The values in the table are not measured but calculated: mean nearest-neighbour distance, minimum optical phonon frequency and Fermi velocity for 18 crystals of space group P4/mmm, obtained with PBE in GPAW 26.7.0.

<table>
<tr><th>crystal</th><th>mean nearest-neighbour distance (Å)</th><th>min. optical phonon at Γ (cm⁻¹)</th><th>mean Fermi velocity (×10⁵ m/s)</th></tr>
<tr><td>AlGaCo2</td><td>2.487</td><td>184</td><td>2.517</td></tr>
<tr><td>AlCo2Mo</td><td>2.503</td><td>169</td><td>3.776</td></tr>
<tr><td>Al2CoRh</td><td>2.523</td><td>166</td><td>3.738</td></tr>
<tr><td>AlCoCu2</td><td>2.506</td><td>164</td><td>3.405</td></tr>
<tr><td>NbAlCo2</td><td>2.527</td><td>161</td><td>3.804</td></tr>
<tr><td>VZn2Al</td><td>2.693</td><td>159</td><td>4.305</td></tr>
<tr><td>Al2Mo</td><td>2.667</td><td>154</td><td>4.101</td></tr>
<tr><td>AlCu3</td><td>2.600</td><td>148</td><td>10.073</td></tr>
<tr><td>TiAl2Ag</td><td>2.816</td><td>144</td><td>4.486</td></tr>
<tr><td>RuW</td><td>2.752</td><td>138</td><td>5.900</td></tr>
<tr><td>ZrAlC2</td><td>2.233</td><td>111</td><td>4.367</td></tr>
<tr><td>Zn2CoAg</td><td>2.573</td><td>90</td><td>4.620</td></tr>
<tr><td>LiAlAg2</td><td>2.750</td><td>83</td><td>12.126</td></tr>
<tr><td>CaCuO2</td><td>2.089</td><td>77</td><td>6.551</td></tr>
<tr><td>ZnGa2</td><td>2.676</td><td>44</td><td>11.474</td></tr>
<tr><td>CsRb</td><td>5.109</td><td>37</td><td>4.684</td></tr>
<tr><td>NaInS</td><td>2.705</td><td>-42</td><td>6.091</td></tr>
<tr><td>CuSnPF</td><td>2.266</td><td>-46</td><td>11.652</td></tr>
</table>

On the whole, the Fermi velocity decreases as the minimum optical phonon frequency increases. A case that runs against it is AlCu3, whose minimum optical phonon frequency of 148 cm⁻¹ exceeds the 90 cm⁻¹ of Zn2CoAg, while its Fermi velocity of 10.073 ×10⁵ m/s is higher than the value for Zn2CoAg, 4.620 ×10⁵ m/s. If we separate the 11 crystals that contain aluminium from the rest, the mean minimum optical phonon frequency is 149 cm⁻¹ for the first group and 43 cm⁻¹ for the second. The table reports imaginary phonon frequencies as negative numbers. When such a negative frequency appears, we conclude that the structure, as set up here, is not stable.